Every value in the table below is a calculated one: UPET 0.3.1 was used with PET-OMAD-S to obtain the heat capacity at 300 K, transverse speed of sound and Young's modulus of 7 crystals of space group P6_3/mmc.

```
crystal  isobaric heat capacity at 300 K (J/(K·mol of atoms))  transverse speed of sound (km/s)  Young's modulus (GPa)
Pd                                                       24.5                               1.6                   91.0
BaAgSb                                                   25.3                               2.0                   65.3
ZrOs2                                                    24.2                               2.2                  207.6
Ge                                                       23.6                               2.8                  102.0
NaNbS2                                                   22.4                               3.3                  119.5
GaInO3                                                   19.6                               3.4                  199.1
C                                                         6.6                              11.8                 1066.8
```

If you sort the table by heat capacity at 300 K, you will find that a higher heat capacity at 300 K generally means a lower Young's modulus. Look at ZrOs2 and NaNbS2 to see that the rule is not strict: ZrOs2 has a higher heat capacity at 300 K (24.2 J/(K·mol of atoms) against 22.4 J/(K·mol of atoms)), but a higher Young's modulus (207.6 GPa against 119.5 GPa). C stands out with the highest Young's modulus in the table (1066.8 GPa), while the lowest Young's modulus belongs to BaAgSb (65.3 GPa).